We calculate the net spin moments per atom of 19 crystals of three elements with PBE, using Quantum ESPRESSO 7.5, and collect the results in the table below. We take the structures from an earlier relaxation with PBEsol. The column for mean atomic mass comes from the formula alone.

\begin{tabular}{lrr}
\hline
crystal & net moment per atom (μB) & mean atomic mass (u) \\
\hline
Li4VO4 (I-4) & 0.111 & 15.9 \\
NaCrO2 (R-3m) & 0.750 & 26.7 \\
NbVO4 (Pc) & 0.333 & 34.6 \\
Ga2FeO4 (spinel) & 0.575 & 37.0 \\
Fe2SbO5 (I4\_1/amd) & 0.000 & 39.2 \\
Mn2Cd2O7 (Fd-3m) & 0.364 & 40.6 \\
FeCo3S8 (R-3) & 0.206 & 40.8 \\
FeCoB (Cm) & 0.991 & 41.9 \\
MnSnO3 (R-3) & 0.000 & 44.3 \\
SrRuO3 (cubic perovskite) & 0.332 & 47.3 \\
HfVO4 (P-4m2) & 0.167 & 48.9 \\
Ti2Se2O (P-6m2) & 0.310 & 53.9 \\
MnNiAs (Pmm2) & 0.727 & 62.9 \\
Cd2Re2O7 (Fd-3m) & 0.121 & 64.5 \\
LaFeNi4 (P-6m2) & 0.635 & 71.6 \\
Ru4SiGe (P-6m2) & 0.233 & 84.2 \\
CsCrBr3 (C2/m) & 0.800 & 84.9 \\
CaMnBi2 (P4/nmm) & 0.000 & 128.2 \\
MnCdBi2 (P4/nmm) & 0.000 & 146.3 \\
\hline
\end{tabular}

Across the table, net spin moment per atom and mean atomic mass vary without a clear pattern between them.